For 14 crystals that contain aluminium, the elastic constant C11, elastic constant C13 and minimum optical phonon frequency were computed with PET-OMat-S in UPET. The table shows them. Unlike the other columns, the mean atomic mass follows directly from the formula.

```
crystal     structure  C11 (GPa)  C13 (GPa)  min. optical phonon at Γ (cm⁻¹)  mean atomic mass (u)
V3Al2WC2         P3m1        328      109.7                             84.5                  51.8
AlCo2Ir        P4/mmm        312      178.1                            146.6                  84.3
Al4Co2AgRu     I4/mmm        264      130.9                            113.8                  54.3
Cr4AlSnC2       P-6m2        247       95.0                             74.7                  47.2
MnAl2CoPt4       R-3m        233      125.1                             31.0                 118.5
TiAl2Co2       I4/mmm        197      123.3                            164.6                  43.9
Y4AlGa3N8        P3m1        192       91.3                             31.6                  44.0
AlCu5AgSn         R3m        182       79.2                             51.9                  71.4
AlInFe2Cu2      P-6m2        179       46.5                            −64.9                  63.4
Al5Cu5Ru2          R3        173       86.9                             78.5                  54.6
Al5Ru            R-3c        171       78.7                             70.9                  39.3
Al5Sb3AsP         R3m        102       28.4                             40.0                  60.6
Sc2Al2Sn       P4/mbm         98       35.0                             57.6                  52.5
AlGa3SbAs3       P3m1         96       25.0                             40.1                  72.8
```

On the whole, the elastic constant C13 is higher where the elastic constant C11 is higher. Compare V3Al2WC2 with Al4Co2AgRu: elastic constant C11 328 GPa against 264 GPa, elastic constant C13 109.7 GPa against 130.9 GPa. The elastic constant C11 of V3Al2WC2 is higher, and still its elastic constant C13 is lower. Cr4AlSnC2 is another exception. Its elastic constant C11 is higher than that of TiAl2Co2 (247 GPa against 197 GPa), yet its elastic constant C13 is lower (95.0 GPa against 123.3 GPa). The elastic constant C13 is highest for AlCo2Ir (178.1 GPa) and lowest for AlGa3SbAs3 (25.0 GPa).

A negative entry among the phonon frequencies is how the table marks an imaginary frequency, and it means the structure is not stable as given.